## Calculated volume per atom, band gap, lattice parameter c and birefringence for crystals of space group I4/mcm that contain oxygen

This covers 7 crystals of space group I4/mcm that contain oxygen. For each one the table gives volume per atom, band gap, lattice parameter c and birefringence, calculated with PBEsol in VASP.

```
crystal	volume per atom (Å³)	band gap (eV)	c (Å)	birefringence, extraordinary less ordinary index
SrHfO3	13.44	4.1	8.25	0.0329
SrZrO3	13.75	3.7	8.33	0.0346
YAlO3	9.99	3.6	7.42	0.1079
LaAlO3	10.78	3.5	7.59	0.0343
CaTiO3	11.09	2.3	7.76	0.0119
MgHfO3	12.05	2.1	7.93	0.0118
SrTiO3	11.80	1.9	7.82	0.0057
```

The highest birefringence in the table belongs to YAlO3 (0.1079). The lowest belongs to SrTiO3 (0.0057). There is a rough trend. A larger band gap mostly comes with a higher birefringence.

It doesn't hold for every pair. SrHfO3 has a band gap of 4.1 eV and YAlO3 one of 3.6 eV. Still, the birefringence of SrHfO3 (0.0329) is lower than that of YAlO3 (0.1079). In SrTiO3 0.0057, SrZrO3 0.0346, SrHfO3 0.0329, one element is replaced by the next one down its group. The birefringence goes up at some steps and down at others. The band gaps here are from PBEsol, which usually puts them below measured values.